# Computed minimum direct gaps for crystals that contain selenium

In GPAW 26.7.0, with r2SCAN+D3(BJ), the minimum direct gaps were calculated for 13 crystals that contain selenium, and the table reports the results. Relaxation of the crystal structures had been done beforehand with PBEsol. The mean atomic mass is not a calculated result but follows from the formula.

| crystal | mean atomic mass (u) | minimum direct gap (eV) |
|---|---|---|
| Zn2SeS (Cm) | 60.4 | 2.290 |
| Zn2SeS (P-4m2) | 60.4 | 2.229 |
| Mg3TeSe2 (P-3m1) | 59.7 | 2.126 |
| MgCdSe2 (P3m1) | 73.7 | 1.943 |
| Na2Li2SeO (R-3m) | 25.8 | 1.835 |
| In4SeS3 (Pm) | 79.3 | 1.830 |
| Mg2HgSeS2 (P3m1) | 65.4 | 1.529 |
| BaSe2 (I4/mmm) | 98.4 | 1.398 |
| ZnCdSe2 (P3m1) | 83.9 | 1.273 |
| Cs2Se3 (Cmc2_1) | 100.5 | 1.097 |
| Cd2TeSe (P-4m2) | 107.8 | 0.971 |
| AlInCu2Se4 (I-4) | 73.1 | 0.713 |
| Cd3Hg3Se5S (P3m1) | 113.8 | 0.170 |

The largest minimum direct gap in the table belongs to Zn2SeS (Cm) (2.290 eV), the smallest to Cd3Hg3Se5S (0.170 eV). Where the mean atomic mass is higher, the minimum direct gap is usually smaller. The tendency does not hold for BaSe2 and AlInCu2Se4. Of the two, BaSe2 has the higher mean atomic mass (98.4 u against 73.1 u), while its minimum direct gap is larger: 1.398 eV against 0.713 eV. Likewise, Zn2SeS (Cm) has a higher mean atomic mass than Na2Li2SeO (60.4 u and 25.8 u, respectively), but the minimum direct gap of Zn2SeS (Cm) is larger, at 2.290 eV against 1.835 eV. Averaged over the 4 crystals that contain cadmium, the minimum direct gap comes to 1.089 eV. For the others the mean is 1.672 eV. It remains open from calculations of this kind whether all these crystals can be made, since some exist only on paper.